The degree of spin polarisation near the Fermi level, density of states near the Fermi level, net spin moment per atom and Fermi velocity reported here for 7 crystals that contain cobalt are calculated values. They were obtained with VASP, using PBEsol.

```
crystal                degree of spin polarisation (%)  DOS within 0.2 eV of the Fermi level (states/eV per atom)  net moment per atom (μB)  mean Fermi velocity (×10⁵ m/s)
MnInCo (half-Heusler)                             66.7                                                       1.28                      1.47                             2.2
LiCoO2 (P4/mmm)                                   55.7                                                       0.68                      0.54                             3.1
MnCo2Si (Heusler)                                 97.0                                                       0.30                      1.25                             5.2
CoCuPt (half-Heusler)                             74.9                                                       1.23                      0.75                             2.2
CoNi3 (C2/m)                                      73.6                                                       1.21                      0.88                             2.6
In2CoCu (P4/mmm)                                  15.6                                                       0.40                      0.16                             5.8
CoPtIrRu (P4mm)                                   26.7                                                       1.15                      0.39                             3.6
```

In general, a higher density of states near the Fermi level is accompanied by a lower Fermi velocity. Counter to this tendency, the Fermi velocity of In2CoCu (5.8 ×10⁵ m/s) is higher than that of MnCo2Si (5.2 ×10⁵ m/s), even though the density of states near the Fermi level of In2CoCu is higher (0.40 states/eV per atom vs 0.30 states/eV per atom). Of the crystals listed, MnInCo has the highest density of states near the Fermi level (1.28 states/eV per atom) and MnCo2Si the lowest density of states near the Fermi level (0.30 states/eV per atom).